# Table: distance to the site's neighbours and substitution energy of point defects in crystals that contain copper

This table collects calculated distance to the site's neighbours and substitution energy for 11 point defects in crystals that contain copper. The calculations used r2SCAN and were carried out in VASP 6.6.1.

\begin{tabular}{lrrrr}
\hline
crystal & crystal structure & defect & mean distance to neighbours (Å) & substitution energy (eV) \\
\hline
InCuSe2 & I-42d & Gd-doped, cell of 32 atoms & 2.75 & -2.322 \\
KCuH3 & I4/mcm & Y-doped, cell of 40 atoms & 2.42 & -2.321 \\
Cu3AsS4 & P-43m & Si-doped, cell of 32 atoms & 2.16 & -2.024 \\
CdCu2SnSe4 & I-42m & Ga-doped, cell of 32 atoms & 2.43 & -0.585 \\
NbCuWMo & F-43m & Pd-doped, cell of 32 atoms & 2.75 & -0.418 \\
NaCu2 & cubic Laves & Zn-doped, cell of 24 atoms & 2.55 & -0.356 \\
SrCu4As2 & R-3m & Y-doped, cell of 28 atoms & 3.24 & -0.102 \\
Ti2Cu & I4/mmm & Hf-doped, cell of 27 atoms & 2.87 & 0.083 \\
CuCSN & R3m & Ni-doped, cell of 32 atoms & 1.86 & 0.504 \\
AlCuRu & half-Heusler & Sn-doped, cell of 24 atoms & 2.51 & 0.623 \\
SrCu2O3 & Cmmm & Au-doped, cell of 36 atoms & 2.04 & 1.676 \\
\hline
\end{tabular}

Au-doped SrCu2O3 shows the highest substitution energy in the table (1.676 eV). The lowest substitution energy belongs to Gd-doped InCuSe2 (−2.322 eV). The data give no clear connection between distance to the site's neighbours and substitution energy. Y-doped KCuH3 and Ga-doped CdCu2SnSe4 have nearly the same distance to the site's neighbours (2.42 Å and 2.43 Å) but clearly different substitution energy (−2.321 eV and −0.585 eV). The defects are neutral, and their energies are for atoms exchanged with the pure elements.